## Calculated density of states near the Fermi level, density and formation energy of crystals of space group F-43m

The density of states near the Fermi level, density and formation energy of 19 crystals of space group F-43m were calculated with r2SCAN in GPAW, and the results are collected in the following table. Unlike the other columns, the mean atomic mass is determined by the formula alone and was not calculated.

```
crystal   mean atomic mass (u)  DOS within 0.2 eV of the Fermi level (states/eV per atom)  density (g/cm³)  formation energy (eV/atom)
Au5Sn                      184                                                       0.52           15.236                        0.12
CdAu5                      183                                                       0.23           15.554                        0.02
CaAu5                      171                                                       0.32           14.141                       −0.44
LiAu5                      165                                                       0.19           14.222                       −0.13
InAuPdBi                   157                                                       0.82           12.119                        0.12
TiAlPt4                    143                                                       0.69           14.346                       −0.38
Ni2AuSn                    108                                                       0.58           12.111                        0.11
LiAgPtSn                   107                                                       0.30           10.595                       −0.42
Na2CdPb                     91                                                       0.11            6.090                       −0.24
Na2HgSn                     91                                                       0.11            6.379                       −0.26
Cu2AgSn                     88                                                       0.21            9.235                        0.17
Li2AgBi                     83                                                       0.02            6.985                       −0.39
Mg2AuGe                     80                                                       0.49            7.103                       −0.05
Ni2CuSn                     75                                                       0.53            9.537                       −0.01
KZn2Ga                      60                                                       0.41            4.703                        0.31
Li2InCu                     48                                                       0.31            5.129                       −0.24
Li2GaPd                     48                                                       0.35            5.682                       −0.54
Li2InNi                     47                                                       0.45            5.312                       −0.20
KMg2Ga                      39                                                       0.51            2.528                        0.20
```

CdAu5 and KMg2Ga mark the two ends of the density range, at 15.554 g/cm³ and 2.528 g/cm³ respectively. Density and mean atomic mass are positively correlated in this set: crystals whose density is higher mostly have a higher mean atomic mass. The trend does not hold for Ni2CuSn and Na2CdPb. Although the density of Ni2CuSn, 9.537 g/cm³, is higher than that of Na2CdPb, 6.090 g/cm³, the mean atomic mass of Ni2CuSn (75 u) is lower than that of Na2CdPb (91 u). Compared with Ni2CuSn, Na2CdPb has heavier atoms and yet a lower density. Its atoms take up more room (24.920 Å³ against 13.042 Å³ per atom), and because density equals mean atomic mass over volume per atom, this fully accounts for the result. For the crystals that contain gallium, 3 in number, the density averages 4.304 g/cm³. The others average 10.256 g/cm³.